We calculated the elastic constant C12 and volume per atom of 7 crystals that contain tin with PBEsol. The calculations were run in the unnamed plane-wave code, and the results are collected in the table below.

<table>
<tr><th>crystal</th><th>structure</th><th>C12 (GPa)</th><th>volume per atom (Å³)</th></tr>
<tr><td>ZnCdSn2O4</td><td>P4/mmm</td><td>96</td><td>13.8</td></tr>
<tr><td>CaRu4Sn6</td><td>I-42m</td><td>84</td><td>20.9</td></tr>
<tr><td>Sn2Pb2TeSe2S</td><td>P4/mmm</td><td>61</td><td>28.0</td></tr>
<tr><td>SnPb3O6</td><td>R-3</td><td>98</td><td>14.4</td></tr>
<tr><td>Mg4Si3SnN8</td><td>P3m1</td><td>106</td><td>11.6</td></tr>
<tr><td>ZrHfSn2O6</td><td>R3m</td><td>123</td><td>14.3</td></tr>
<tr><td>CsSnI3</td><td>cubic perovskite</td><td>5</td><td>45.8</td></tr>
</table>

Of the crystals listed, ZrHfSn2O6 has the highest elastic constant C12, at 123 GPa, and CsSnI3 has the lowest elastic constant C12, at 5 GPa. Broadly, the elastic constant C12 moves against the volume per atom: a larger volume per atom mostly goes with a lower elastic constant C12.

Compare SnPb3O6 with ZnCdSn2O4: the volume per atom of SnPb3O6 is larger (14.4 Å³ against 13.8 Å³), while its elastic constant C12 is higher (98 GPa against 96 GPa). This runs against the tendency. Averaged over the 3 crystals that contain oxygen, the elastic constant C12 is 106 GPa, compared with 64 GPa for the rest.